Listed here are 14 crystals of space group P-6m2 together with their density, formation energy and mean nearest-neighbour distance. The calculations used rev-vdW-DF2 as implemented in Quantum ESPRESSO. Mean atomic masses come straight from the formulas, not from the calculations.

| crystal | density (g/cm³) | formation energy (eV/atom) | mean nearest-neighbour distance (Å) | mean atomic mass (u) |
|---|---|---|---|---|
| TiReMo2Te8 | 7.7 | -0.1890 | 2.735 | 120.56 |
| SiPb2C | 6.8 | 2.0631 | 2.761 | 113.62 |
| TiMo3Te8 | 7.2 | -0.3080 | 2.749 | 113.04 |
| NbTeSe | 6.8 | -0.6437 | 2.707 | 99.83 |
| NbReTe2S2 | 7.5 | -0.3312 | 2.610 | 99.74 |
| Pd2PBr | 6.3 | 0.0811 | 2.389 | 80.93 |
| W2MoSnS8 | 6.1 | -0.7180 | 2.461 | 69.90 |
| ZrW2MoS8 | 5.9 | -1.0584 | 2.455 | 67.61 |
| YTaP2Cl2 | 5.4 | -0.4229 | 2.685 | 67.12 |
| MoSnS4 | 4.7 | -0.5212 | 2.517 | 57.15 |
| Ga2PCl | 3.0 | -0.3223 | 2.475 | 51.47 |
| BAs | 3.8 | 0.4238 | 1.958 | 42.87 |
| AlBPN | 2.2 | 1.1582 | 2.083 | 20.69 |
| Al2B2PN3 | 2.0 | 0.9452 | 1.859 | 18.57 |

SiPb2C and Al2B2PN3 mark the two ends of the range in mean nearest-neighbour distance, with 2.761 Å and 1.859 Å. On the whole, mean nearest-neighbour distance follows mean atomic mass: where the mean atomic mass is higher, the mean nearest-neighbour distance tends to be larger. The trend does not hold for Pd2PBr and MoSnS4. Although the mean atomic mass of Pd2PBr is higher (80.93 u versus 57.15 u), its mean nearest-neighbour distance is smaller (2.389 Å versus 2.517 Å). Another case runs against the tendency. The mean atomic mass of W2MoSnS8 (69.90 u) is higher than that of YTaP2Cl2 (67.12 u), whereas the mean nearest-neighbour distance of W2MoSnS8 (2.461 Å) is smaller than the mean nearest-neighbour distance of YTaP2Cl2 (2.685 Å).

Some of these crystals exist only on paper, and calculations like these cannot show which ones can be made.